For 8 crystals of three elements, the density, bulk modulus, elastic constant C13 and Poisson's ratio are given in the following table. The values were obtained from calculations with rigid-ion Morse in LAMMPS.

| crystal | structure | density (g/cm³) | bulk modulus (GPa) | C13 (GPa) | Poisson's ratio |
|---|---|---|---|---|---|
| MgZnO2 | P-4m2 | 4.251 | 135.7 | 127.1 | 0.3851 |
| Mg2Zn5O7 | R3m | 4.907 | 142.0 | 98.1 | 0.3846 |
| MgZn4O5 | R3m | 5.173 | 144.9 | 100.4 | 0.3846 |
| ZnCoO2 | P3m1 | 5.502 | 133.1 | 107.5 | 0.3755 |
| Mg2Ge3O8 | P6_3mc | 4.824 | 167.7 | 96.3 | 0.3226 |
| Zr3GeO8 | R-3m | 6.226 | 293.1 | 236.2 | 0.3072 |
| MnSnO3 | R3c | 6.234 | 166.4 | 114.8 | 0.2703 |
| Mg4ZnO5 | I4/m | 4.271 | 172.3 | 108.5 | 0.2505 |

When the crystals are compared in pairs, the one with the higher Poisson's ratio usually has the lower bulk modulus. Not all crystals follow the trend, as Mg2Zn5O7 and ZnCoO2 show. The Poisson's ratio is higher for Mg2Zn5O7 (0.3846 versus 0.3755), but the bulk modulus of Mg2Zn5O7, 142.0 GPa, is higher than that of ZnCoO2, 133.1 GPa. The Poisson's ratio ranges from 0.2505 for Mg4ZnO5 to 0.3851 for MgZnO2.